**Results for crystals of space group I-4m2: band gaps**

Calculations with GLLB-SC, carried out in GPAW, gave the band gaps of 7 crystals of space group I-4m2 shown in the table. All crystal structures had been relaxed with PBE before these calculations. The values of mean atomic mass were taken from the formulas and were not part of the computed results.

| crystal | mean atomic mass (u) | band gap (eV) |
|---|---|---|
| HfSiO4 | 45.1 | 6.854 |
| Zn2CdS3 | 56.6 | 2.863 |
| Ga3AsP2 | 57.7 | 1.861 |
| ZnCd2S3 | 64.4 | 2.452 |
| AlIn2As3 | 80.2 | 0.655 |
| ZnCd2Se3 | 87.9 | 1.423 |
| ZnCd2Te3 | 112.2 | 1.285 |

The band gap was largest for HfSiO4 (6.854 eV) and smallest for AlIn2As3 (0.655 eV). When the crystals were compared pairwise, the one with the larger band gap usually had the lower mean atomic mass. For ZnCd2S3 and Ga3AsP2, the relation was reversed: ZnCd2S3 had the larger band gap (2.452 eV, compared with 1.861 eV), yet its mean atomic mass (64.4 u) was higher than that of Ga3AsP2 (57.7 u).